For 6 crystals that contain lead, I give the volume per atom and effective electron mass below. These are calculated values, obtained with r2SCAN as implemented in VASP 6.6.1. Unlike the other columns, the mean atomic mass follows from the formula alone.

```
crystal       structure  volume per atom (Å³)  electron mass (mₑ)  mean atomic mass (u)
MgPb2Te2Se         I4mm                30.437                 0.2                 128.8
CdPbSeS          P6_3mc                28.847                 0.3                 107.7
Zn2CdHg2PbS6         P1                21.962                 0.5                  87.0
PbF3              Fm-3m                22.766                 0.5                  66.0
Ti2SnPb3O9         Pmm2                13.093                 0.7                  65.3
CaTi2PbO6          Amm2                12.064                 0.8                  43.9
```

CaTi2PbO6 has the largest effective electron mass here (0.8 mₑ), while MgPb2Te2Se has the smallest (0.2 mₑ). The volume per atom and the effective electron mass tend to move in opposite directions in this table.